# Crystals of four elements compared by volume per atom and density of states near the Fermi level

Using VASP with PBEsol, we calculated the volume per atom and density of states near the Fermi level of 11 crystals of four elements. Here are the numbers.

\begin{tabular}{lrrr}
\hline
crystal & structure & volume per atom (Å³) & DOS within 0.2 eV of the Fermi level (states/eV per atom) \\
\hline
TiAlIrW & F-43m & 14.546 & 1.03 \\
TaMoSiC & R3m & 13.318 & 0.78 \\
CuAuPd4Sn2 & Pmmm & 15.839 & 0.58 \\
SrRu2SnO6 & Fm-3m & 11.972 & 0.55 \\
ScAlCdPt & F-43m & 17.322 & 0.46 \\
NbPtSiP & P4/nmm & 14.961 & 0.39 \\
GaCoCuSb & Pmc2\_1 & 15.143 & 0.34 \\
HfTaNbN3 & Imm2 & 10.809 & 0.33 \\
Na2TiCrO6 & P4/mmm & 10.584 & 0.27 \\
ZrTiCr2N4 & Pmm2 & 9.559 & 0.26 \\
LiBTeSe & Pmm2 & 20.122 & 0.16 \\
\hline
\end{tabular}

The volume per atom is largest for LiBTeSe (20.122 Å³) and smallest for ZrTiCr2N4 (9.559 Å³). We see no clear link between the density of states near the Fermi level and the volume per atom for these crystals. If we take only the 3 crystals that contain titanium, the mean volume per atom is 11.563 Å³. For the rest it is 14.936 Å³.